Below are the density and volume per atom of 19 crystals that contain phosphorus. They were calculated with tblite, using GFN1-xTB. The mean atomic mass was not a result of the calculations. It followed directly from the formula.

```
crystal	structure	density (g/cm³)	mean atomic mass (u)	volume per atom (Å³)
AlGa2InP4	Cm	3.675	51	22.88
ScB5P6	P-62m	2.557	24	15.41
AlGa2P3	Imm2	3.248	43	22.10
Al4Ga2SbAs4P	C222	4.238	58	22.85
AlB3P2N2	P-6m2	2.353	19	13.18
AlB5PN5	Cm	2.054	15	12.26
AlGaAsP	Pmm2	3.787	51	22.21
Al2In5As3P4	R3m	4.630	70	25.02
GaIn2BP4	P-4m2	4.204	54	21.43
Ga3InP4	Pm	4.014	56	23.16
In3TlAs3P	Amm2	5.900	101	28.30
Al3AsP2	Pmn2_1	2.809	36	21.46
In4SbAs2P	I-42m	5.441	95	29.07
Ga6SbAs3P2	Cm	4.723	69	24.23
Ga7Sb2As2P3	R3m	4.680	70	24.69
AlIn4As2P3	Cm	4.726	73	25.61
In7As6P	R3m	5.467	92	27.86
In8AsP7	Fmm2	4.690	76	26.78
Ga5As2P3	I-4m2	4.263	59	23.04
```

A larger volume per atom generally went together with a higher mean atomic mass. One exception was AlGa2P3: its volume per atom was larger than that of GaIn2BP4 (22.10 Å³ against 21.43 Å³), yet its mean atomic mass was lower (43 u against 54 u).